The table lists density of states near the Fermi level and defect formation energy for 11 phosphorus vacancies in crystals that contain phosphorus, calculated with PBEsol in Quantum ESPRESSO 7.5.

```
crystal    crystal structure                                                                 defect  DOS within 0.4 eV of the Fermi level (states/eV per atom)  defect formation energy (eV)
BaRu2P2               I4/mmm                                            P vacancy, cell of 24 atoms                                                       0.55                           5.0
TaWMo4P6                Pmm2                              P vacancy (site 3 of 4), cell of 23 atoms                                                       0.52                           3.5
LiFeP                 P4/nmm                                            P vacancy, cell of 23 atoms                                                       0.52                           4.2
WP                    I4_1md                                            P vacancy, cell of 35 atoms                                                       0.50                           1.5
ZrRuP                  P-62m                    P vacancy (next to 6 Ru and 3 Zr), cell of 26 atoms                                                       0.48                           2.7
NiMoP2                 P-3m1  P vacancy, +0.8% biaxial strain in the (0001) plane, cell of 35 atoms                                                       0.39                           1.9
Nb2PC               P6_3/mmc                                            P vacancy, cell of 31 atoms                                                       0.37                           2.6
WMoAsP3                   Cm                              P vacancy (next to 1 P), cell of 35 atoms                                                       0.35                           3.4
AlIn2P3                P-3m1                    P vacancy (next to 3 Al and 3 In), cell of 23 atoms                                                       0.31                           0.5
Al2InAuP4               Pmm2                    P vacancy (next to 2 Al and 2 Au), cell of 31 atoms                                                       0.25                           1.4
B3PN2                   P3m1                                            P vacancy, cell of 23 atoms                                                       0.14                           2.0
```

Of the crystals listed, the P vacancy in BaRu2P2 has the highest defect formation energy and the P vacancy in AlIn2P3 the lowest. Crystals with a higher density of states near the Fermi level mostly have a higher defect formation energy as well.

Compare the P vacancy in WP and the P vacancy in WMoAsP3: density of states near the Fermi level 0.50 states/eV per atom against 0.35 states/eV per atom, defect formation energy 1.5 eV against 3.4 eV. Here the higher density of states near the Fermi level comes with a defect formation energy that is lower. Compared with the P vacancy in B3PN2, the P vacancy in AlIn2P3 too has the higher density of states near the Fermi level (0.31 states/eV per atom against 0.14 states/eV per atom) but a defect formation energy that is lower (0.5 eV against 2.0 eV). The energies given are for neutral defects, with the pure elements as the source and sink of exchanged atoms.